We calculated the Debye temperature, formation energy and maximum zone-centre phonon frequency without LO shift of 10 crystals that contain scandium with PET-OMat-S, using UPET, and collect the values below.

```
crystal,structure,elastic Debye temperature (K),formation energy (eV/atom),"max. phonon at Γ, no LO shift (cm⁻¹)"
YSc2GaN4,Pmmm,642,-1.37,596.90
Sc2Ga3InN6,Pm,534,-0.58,617.39
YSc4InN6,Cm,679,-1.53,620.30
Sc2InN3,Immm,648,-1.19,533.26
YSc2InN4,I-4m2,627,-1.31,494.52
ScAg,CsCl type,236,-0.28,158.63
Sc5AlInN7,Cm,752,-1.49,642.40
YScAlN3,P3m1,683,-1.52,648.81
Sc3Ga5N8,P3m1,531,-0.90,676.09
ScTaC2,R-3m,638,-0.74,706.28
```

The formation energy and the Debye temperature tend to move in opposite directions. Where the formation energy is higher, the Debye temperature is mostly lower. Sc5AlInN7 and YSc4InN6 go against this tendency. Sc5AlInN7 has the higher formation energy (−1.49 eV/atom against −1.53 eV/atom), yet its Debye temperature, 752 K, is higher than that of YSc4InN6, 679 K.